Below are mean nearest-neighbour distance and surface energy for 21 films that contain indium. All numbers come from our own MACE-MPA-0 calculations in MACE.

| crystal | crystal structure | film | mean nearest-neighbour distance (Å) | surface energy (J/m²) |
|---|---|---|---|---|
| LiInAgPd(110) | F-43m | 4.5 Å | 2.779 | 0.78 |
| In3Ni2(0001) | P-3m1 | 21.1 Å | 2.667 | 0.89 |
| InAs(110) | zinc blende | 19.7 Å | 2.664 | 0.47 |
| In3Ag2Au3Pd4(010) | Imm2 | 12.6 Å | 2.833 | 0.96 |
| AlIn2Sb2P(010) | Imm2 | 8.8 Å | 2.630 | 0.45 |
| Na3In(100) | I4/mmm | 4.8 Å | 3.274 | 0.21 |
| In2Ni3Bi2(110) | C2/m | 11.9 Å | 2.623 | 0.76 |
| GaInAs2(11-20) | R3m | 8.3 Å | 2.520 | 0.45 |
| Al2GaInP4(010) | Cm | 5.9 Å | 2.358 | 0.72 |
| AlInAg2Se4(100) | I-4 | 9.0 Å | 2.459 | 0.53 |
| InP(110) | zinc blende | 16.6 Å | 2.559 | 0.56 |
| InNiCu(11-20) | P3m1 | 10.6 Å | 2.583 | 1.00 |
| In2Si2O7(110) | C2/m | 10.3 Å | 1.737 | 0.79 |
| InN(110) | zinc blende | 12.5 Å | 2.156 | 1.28 |
| AlIn4SbP4(100) | I-4 | 18.7 Å | 2.515 | 0.72 |
| AlGaInAs3(100) | Imm2 | 8.2 Å | 2.502 | 0.52 |
| InPt2As(100) | Pmn2_1 | 5.6 Å | 2.550 | 0.94 |
| In2AsN(11-20) | P3m1 | 5.8 Å | 2.263 | 0.39 |
| AlInTeC(11-20) | R3m | 3.6 Å | 2.208 | 0.46 |
| GaInSbP(11-20) | P3m1 | 4.2 Å | 2.456 | 0.40 |
| InBP2(11-20) | R3m | 7.2 Å | 2.086 | 0.05 |

Comparing the surface energy with the mean nearest-neighbour distance across the table reveals no clear pattern. The surface energy is highest for InN(110) (1.28 J/m²) and lowest for InBP2(11-20) (0.05 J/m²). The surface energy hardly separates LiInAgPd(110) (0.78 J/m²) from In2Si2O7(110) (0.79 J/m²). The mean nearest-neighbour distance does, with 2.779 Å against 1.737 Å. We split the table: 3 crystals contain nickel and average 0.88 J/m² for the surface energy, the remaining ones 0.59 J/m².